**On the band gaps of crystals that contain antimony**

We calculated the band gaps of 7 crystals that contain antimony with revPBE in Quantum ESPRESSO 7.5. The table reports the results. The calculations start from structures relaxed with another method, PBEsol. Unlike the other columns, the mean atomic mass requires no calculation beyond the formula. Band gaps calculated with revPBE are usually smaller than measured ones.

| crystal | structure | mean atomic mass (u) | band gap (eV) |
|---|---|---|---|
| AlInSbAs | Pmm2 | 84.6 | 0.28 |
| Sn2Sb2O7 | P2_1/c | 53.9 | 1.57 |
| In3Sb2P | P3m1 | 103.2 | 0.00 |
| Ag3SbTe4 | Pm-3m | 119.5 | 0.00 |
| Al4Sb3As | R3m | 68.5 | 0.47 |
| YBiSbBrO4 | I4/mmm | 70.4 | 1.03 |
| Bi3Sb2Te5 | R-3m | 150.8 | 0.00 |

The mean atomic mass and the band gap broadly run in opposite directions. One exception is YBiSbBrO4. Its mean atomic mass of 70.4 u exceeds the 68.5 u of Al4Sb3As, but its band gap (1.03 eV) is larger than that of Al4Sb3As (0.47 eV).